### Comparison of crystals that contain magnesium by band gaps

For 9 crystals that contain magnesium, the band gaps given below were calculated with HSE06 in VASP. Structural relaxation preceded these calculations and used r2SCAN. The mean atomic mass requires no calculation, since the formula alone fixes it.

| crystal | structure | mean atomic mass (u) | band gap (eV) |
|---|---|---|---|
| Mg2ZnHgTe4 | I-42m | 103.1 | 1.840 |
| MgZrTiO5 | Cmc2_1 | 30.4 | 5.005 |
| MgZnGe2O6 | C2/c | 33.1 | 4.324 |
| Mg2Al3GaO8 | R-3m | 23.4 | 6.364 |
| Mg2GaIn3O8 | R-3m | 42.2 | 3.617 |
| MgZrS3 | Cm | 42.3 | 1.275 |
| LaMgAlO4 | Aem2 | 36.3 | 4.146 |
| MgAg2GeSe4 | Aem2 | 78.6 | 0.000 |
| Mg3ScAl3In2O12 | Cm | 29.5 | 4.770 |

Ordered by band gap, the crystals fall roughly into the reverse order of mean atomic mass. Compared with MgZrS3, Mg2ZnHgTe4 has a larger band gap (1.840 eV against 1.275 eV) but a higher mean atomic mass (103.1 u against 42.3 u), contrary to the trend.

The smallest band gap, 0.000 eV, belongs to MgAg2GeSe4, and the largest, 6.364 eV, to Mg2Al3GaO8. Averaged over the 6 crystals that contain oxygen, the band gap is 4.704 eV, against 1.038 eV for the rest.